Here we compare 7 crystals of space group P3m1 in terms of their elastic constant C11, elastic constant C33, elastic constant C12 and minimum optical phonon frequency. The values were computed with PET-OMAD-S, using UPET.

| crystal | C11 (GPa) | C33 (GPa) | C12 (GPa) | min. optical phonon at Γ (cm⁻¹) |
|---|---|---|---|---|
| YGa3In2N6 | 218.87 | 265.73 | 107.1 | 28.92 |
| SiSn2Pb | 64.45 | 79.81 | 31.7 | 21.59 |
| Li2Ga2HgAs | 55.97 | 71.16 | 57.5 | 56.80 |
| AlBiAsP | 68.63 | 67.73 | 28.6 | 36.70 |
| InBiTe | 47.15 | 58.66 | 36.9 | 22.70 |
| YAlO3 | 261.43 | 44.74 | 128.1 | 133.39 |
| ZnPbTeSe | 57.13 | 43.03 | 22.0 | 20.32 |

As a rule, crystals with a higher elastic constant C12 also tend to have a higher minimum optical phonon frequency, though the tendency is not strict. The tendency breaks down for InBiTe and AlBiAsP: InBiTe has the higher elastic constant C12 of the two (36.9 GPa against 28.6 GPa), yet its minimum optical phonon frequency (22.70 cm⁻¹) is lower than that of AlBiAsP (36.70 cm⁻¹). The elastic constant C12 spans a range from 22.0 GPa for ZnPbTeSe to 128.1 GPa for YAlO3. These results say nothing about whether the crystals can all be made. Some of them exist only on paper.